# Shear modulus and minimum optical phonon frequency across crystals that contain phosphorus

For 11 crystals that contain phosphorus, the shear modulus and minimum optical phonon frequency were calculated with r2SCAN. The calculations were run in the unnamed code, and the results are collected in the table below.

```
crystal            shear modulus (GPa)  min. optical phonon at Γ (cm⁻¹)
CuSnPF (P4/mmm)                     39                            -51.1
In3As2P (Imm2)                      31                             55.9
Ga4SbAsP2 (Cm)                      47                             58.3
GaIn3Sb2P2 (Cmm2)                   30                             50.9
AlGaIn2P4 (Cm)                      43                             60.7
Ga5AsP4 (I-4)                       56                            110.6
Ta4NbP5 (P-6m2)                    128                             83.4
In6Sb3AsP2 (Pmm2)                   26                             33.5
In2AsP (Pm)                         31                             42.9
Al4SbAsP2 (Cm)                      44                             73.6
Ga2AsP (Pmn2_1)                     52                             79.0
```

The shear modulus ranges from 26 GPa for In6Sb3AsP2 to 128 GPa for Ta4NbP5. Where the shear modulus is higher, the minimum optical phonon frequency is mostly higher too. CuSnPF and GaIn3Sb2P2 run against this tendency. CuSnPF has the higher shear modulus (39 GPa against 30 GPa), yet its minimum optical phonon frequency is lower (-51.1 cm⁻¹ against 50.9 cm⁻¹). Averaged over the 5 crystals that contain indium, the shear modulus is 32 GPa. The remaining crystals average 61 GPa. Negative entries in the phonon table are to be read as imaginary frequencies. An imaginary frequency means that the structure cannot remain stable in this form.